The table below gives the distance to the site's neighbours and change in volume per atom of 17 point defects in crystals that contain tungsten, all calculated with PBEsol in Quantum ESPRESSO.

```
crystal   crystal structure                                         defect  mean distance to neighbours (Å)  change in volume (%)
WMoN                 I4_1md                                          25% B                            2.128                  1.62
W4Mo3N7               P-6m2                                       11.1% Nb                            2.199                  0.32
W2Mo                 I4/mmm                     Ti-doped, cell of 27 atoms                            2.731                 −0.22
Sr2NiWO6               I4/m                                        8.33% N                            1.872                 −1.55
W3Mo                 I4/mmm  25% Nb, +1% biaxial strain in the (001) plane                            2.751                  0.43
WMo7                  Im-3m                     Au-doped, cell of 32 atoms                            2.779                  0.28
TaW2MoN4               Amm2                                        8.33% C                            2.190                  0.17
TaVWN3                  P-6                                         25% Nb                            2.134                 −0.03
W                       bcc                                       12.5% Nb                            2.740                  1.16
VWC2                   Pmm2                                         25% Cr                            2.098                 −1.19
NbWO4                  Cmmm                                          25% N                            1.986                  1.04
Cs2WCl6               Fm-3m                     Se-doped, cell of 36 atoms                            2.294                  0.69
Ru6WMo                P-6m2                                       8.33% Ag                            2.727                  1.08
TaW                    Cmmm                                       12.5% Fe                            2.741                 −1.83
Ti3Ir2W3               Pmm2                                       16.7% Ta                            2.899                  0.86
VW                     Cmmm                                         25% Ti                            2.669                  2.15
W3MoO12                  P4                     Nb-doped, cell of 32 atoms                            1.922                  4.55
```

The change in volume per atom and the distance to the site's neighbours show no clear relation in this table. Splitting the table gives a mean change in volume per atom of −0.56 % for the 3 crystals that contain tantalum and of 0.80 % for all others.